For 10 crystals of space group P-6m2 that contain thallium, the density and lattice parameter c given below were calculated at the PET-MAD-S 1.6 level using UPET. The values of mean atomic mass derive from the composition, not from the calculations. These results do not indicate whether each crystal can actually be prepared. Some of the crystals exist only in calculations.

```
crystal,density (g/cm³),c (Å),mean atomic mass (u)
Sr2TlAsI2,5.17,12.9469,118.06
Be3TlBi2P,7.32,12.8286,97.19
Tl3Br2Cl,6.23,12.2556,134.73
AlTl3,9.72,10.8789,160.03
KIn2TlC2,6.31,10.6872,82.86
Y2TlAs3,6.58,10.4438,101.16
NaIn2TlC2,6.56,10.0811,80.17
LiIn2TlC2,6.98,9.7669,77.50
Ti12In2TlSn,6.50,9.5769,70.45
Na2TlBC2,5.22,8.7561,47.53
```

Lattice parameter c and mean atomic mass broadly go together in this set, with a larger lattice parameter c usually matched by a higher mean atomic mass. Sr2TlAsI2 and AlTl3 run against this tendency. The lattice parameter c of Sr2TlAsI2 is larger (12.9469 Å against 10.8789 Å), yet its mean atomic mass is lower (118.06 u against 160.03 u). Of all entries, the lattice parameter c is largest for Sr2TlAsI2, at 12.9469 Å, and smallest for Na2TlBC2, at 8.7561 Å. For the 4 crystals that contain carbon, the lattice parameter c averages 9.8228 Å. The remaining crystals average 11.4885 Å.